For 11 point defects in crystals that contain germanium, we calculated the defect formation energy and maximum gap near the Fermi level. The calculations used PBEsol and were carried out in VASP.

```
crystal     crystal structure                                                                 defect  defect formation energy (eV)  max. gap near the Fermi level (eV)
MgGeN2                    R3m                                      Ge interstitial, cell of 29 atoms                          3.60                                1.10
GeSnSe4                   I-4  Ge vacancy, +0.8% biaxial strain in the (001) plane, cell of 29 atoms                          1.81                                1.11
Si2GeSn3N8               Imm2                                           Si vacancy, cell of 27 atoms                          6.91                                1.56
Si7Ge                      Cm                      Ge-on-Si antisite (site 3 of 7), cell of 32 atoms                          0.05                                0.46
SiGe2                    C2/m            Ge-on-Si antisite (next to 2 Ge and 2 Si), cell of 36 atoms                         −0.03                                0.26
Si3Ge                     R3m                                       F interstitial, cell of 29 atoms                         −1.69                                0.38
SiGe2SnO8                  C2                                      Ge interstitial, cell of 25 atoms                          0.78                                2.00
K2GeF6                  P-3m1                                            K vacancy, cell of 26 atoms                          7.04                                6.19
Si2Ge3SnN8                R3m                      Sn-on-Si antisite (4-fold site), cell of 28 atoms                          2.32                                2.33
SiGe                       Cm                      Si-on-Ge antisite (site 4 of 6), cell of 36 atoms                          0.03                                0.46
Si3Ge7                    R3m                      Ge-on-Si antisite (site 2 of 3), cell of 30 atoms                         −0.06                                0.30
```

The maximum gap near the Fermi level spans a range from 0.26 eV for the Ge-on-Si antisite in SiGe2 to 6.19 eV for the K vacancy in K2GeF6. The defect formation energy and the maximum gap near the Fermi level mostly move together. A higher defect formation energy usually comes with a larger maximum gap near the Fermi level. The Ge interstitial in MgGeN2 and the Ge interstitial in SiGe2SnO8 break the pattern. The defect formation energy of the Ge interstitial in MgGeN2, 3.60 eV, is higher than the 0.78 eV of the Ge interstitial in SiGe2SnO8. Even so, its maximum gap near the Fermi level is smaller: 1.10 eV against 2.00 eV. The tendency also breaks down for the Si vacancy in Si2GeSn3N8 and the Sn-on-Si antisite in Si2Ge3SnN8. With 6.91 eV, the Si vacancy in Si2GeSn3N8 has a higher defect formation energy than the Sn-on-Si antisite in Si2Ge3SnN8, which has 2.32 eV. Even so, the maximum gap near the Fermi level of the Si vacancy in Si2GeSn3N8 is smaller, at 1.56 eV versus 2.33 eV. The 8 crystals that contain silicon have a mean maximum gap near the Fermi level of 0.97 eV. The others average 2.80 eV.